**Calculated net spin moment per atom and band gap on the k-point mesh of crystals of space group P6_3mc**

The table lists the net spin moment per atom and band gap on the k-point mesh of 12 crystals of space group P6_3mc, calculated with PBE+U in VASP. Gaps under 0.1 eV are given as zero.

<table>
<tr><th>crystal</th><th>net moment per atom (μB)</th><th>gap on the k-point mesh (eV)</th></tr>
<tr><td>Mn4InO8</td><td>1.154</td><td>0.00</td></tr>
<tr><td>NbCr3Cu2O8</td><td>0.643</td><td>0.70</td></tr>
<tr><td>ZnCr3InO8</td><td>0.538</td><td>0.00</td></tr>
<tr><td>Sr3Mn2WO9</td><td>0.533</td><td>0.98</td></tr>
<tr><td>ZnCr3CdO8</td><td>0.462</td><td>0.72</td></tr>
<tr><td>RbCrS2O6</td><td>0.300</td><td>2.42</td></tr>
<tr><td>Ba3Cr2SnO9</td><td>0.267</td><td>0.79</td></tr>
<tr><td>K6NiO4</td><td>0.182</td><td>1.30</td></tr>
<tr><td>Rb6NiO4</td><td>0.182</td><td>0.99</td></tr>
<tr><td>Cs6NiO4</td><td>0.182</td><td>0.80</td></tr>
<tr><td>K3Na3MnO4</td><td>0.000</td><td>1.21</td></tr>
<tr><td>K6CoO4</td><td>0.000</td><td>0.98</td></tr>
</table>

Crystals with a larger net spin moment per atom mostly have a smaller band gap on the k-point mesh. One exception is RbCrS2O6 against K6CoO4: RbCrS2O6 has the larger net spin moment per atom (0.300 μB against 0.000 μB), yet its band gap on the k-point mesh is larger (2.42 eV against 0.98 eV). The band gap on the k-point mesh decreases steadily down the group in the series K6NiO4 1.30 eV, Rb6NiO4 0.99 eV, Cs6NiO4 0.80 eV.